## Calculated maximum zone-centre phonon frequency without LO shift and bulk modulus of crystals that contain lead

Calculations with SevenNet-0 in SevenNet gave the maximum zone-centre phonon frequency without LO shift and bulk modulus of the 7 crystals that contain lead in this table.

```
crystal	structure	max. phonon at Γ, no LO shift (cm⁻¹)	bulk modulus (GPa)
LaCeCd3Pb3	P-4m2	94.19	52.4
MnPbSe2	I4_1/amd	165.18	67.1
CaPbS2	R-3m	254.53	53.9
CsInPb2F6	R3	334.04	16.7
Ca2PbF6	P-3m1	359.41	70.5
PbTiO3	cubic perovskite	449.20	170.0
GeSnPb6C6	R3m	629.61	84.0
```

As a tendency, the bulk modulus is higher where the maximum zone-centre phonon frequency without LO shift is higher. Compare CsInPb2F6 and MnPbSe2: CsInPb2F6 has the higher maximum zone-centre phonon frequency without LO shift (334.04 cm⁻¹, 165.18 cm⁻¹), but the lower bulk modulus (16.7 GPa, 67.1 GPa). The bulk modulus ranges from 16.7 GPa for CsInPb2F6 to 170.0 GPa for PbTiO3.